The table below lists the band gaps of 7 crystals of space group F-43m that contain oxygen, calculated with SCAN in VASP 6.6.1. Atomic positions and cells were taken from a prior relaxation with r2SCAN. Mean atomic masses are listed for reference. They follow from the formulas rather than from the calculations.

| crystal | band gap (eV) | mean atomic mass (u) |
|---|---|---|
| BaSrZrSnO6 | 4.948 | 53.09 |
| LaTiAlPbO6 | 2.972 | 51.70 |
| BaSrZrGeO6 | 4.678 | 48.48 |
| SrLaTiFeO6 | 0.799 | 42.62 |
| BaSrHfNbO6 | 0.000 | 59.23 |
| Cu6SiO8 | 0.333 | 35.82 |
| BaSrZrPbO6 | 2.860 | 61.94 |

Within this table there is no discernible connection between the band gap and the mean atomic mass. Replacing one element by the next one down its group does not change the band gap in a single direction: BaSrZrGeO6 4.678 eV, BaSrZrSnO6 4.948 eV, BaSrZrPbO6 2.860 eV. At 4.948 eV, the band gap of BaSrZrSnO6 is the largest listed, whereas that of BaSrHfNbO6, at 0.000 eV, is the smallest. The 3 crystals that contain zirconium have a mean band gap of 4.162 eV, while the remaining ones average 1.026 eV.